## Crystals of two elements: calculated transverse speed of sound, density of states at the Fermi level, longitudinal speed of sound and formation energy

Calculations with VASP 6.6.1 at the PBEsol level yielded the transverse speed of sound, density of states at the Fermi level, longitudinal speed of sound and formation energy reported below for 8 crystals of two elements.

```
crystal	structure	transverse speed of sound (km/s)	DOS at the Fermi level (states/eV per atom)	longitudinal speed of sound (km/s)	formation energy (eV/atom)
Pt3Pb	Cu3Au type	1.626	0.3	3.747	-0.08
SiSn	rock salt	2.058	0.5	4.355	0.26
GaPt3	Cu3Au type	2.261	0.7	4.511	-0.45
PtSi	P4/nmm	2.558	0.1	4.942	-0.69
NbMo	Cmmm	2.938	0.6	6.008	-0.09
NiCu	R-3m	2.964	0.8	5.730	0.01
VMn	CsCl type	4.083	0.3	7.528	-0.33
TiSi2	Fddd	5.369	0.4	8.667	-0.67
```

The transverse speed of sound ranges from 1.626 km/s for Pt3Pb to 5.369 km/s for TiSi2. In general, a higher transverse speed of sound goes along with a higher longitudinal speed of sound in this set. This trend does not hold for every pair, however. Of NiCu and NbMo, NiCu has the higher transverse speed of sound (2.964 km/s against 2.938 km/s), yet its longitudinal speed of sound (5.730 km/s) is lower than that of NbMo (6.008 km/s). Averaged over the 3 crystals that contain platinum, the transverse speed of sound is 2.148 km/s, compared with 3.482 km/s for the others.